**Comparing minimum direct gaps across crystals of space group P-4m2**

We used Elk with PBE to calculate the minimum direct gaps of 9 crystals of space group P-4m2. The table shows what came out. Unlike the other columns, the mean atomic mass is taken from the formula and not from the calculations.

```
crystal	minimum direct gap (eV)	mean atomic mass (u)
ScNbO4	2.1	34
YNbO4	2.1	41
LaNbO4	2.1	49
Si3Sn	0.5	51
LuNbO4	2.0	55
ZrHfO4	4.3	56
Si3Ge4Sn	0.3	62
GaAlSb2	0.3	85
Cd2TeS	0.4	96
```

The mean atomic mass is almost the same for LuNbO4 (55 u) and ZrHfO4 (56 u), while the minimum direct gap differs clearly: 2.0 eV against 4.3 eV. In general, the minimum direct gap goes down as the mean atomic mass goes up, although not in every case. This does not hold for ZrHfO4 and ScNbO4, though: the mean atomic mass of ZrHfO4 is higher (56 u compared with 34 u), yet its minimum direct gap is larger than that of ScNbO4 (4.3 eV compared with 2.1 eV). The 5 crystals that contain oxygen have a mean minimum direct gap of 2.5 eV, compared with 0.4 eV for the others.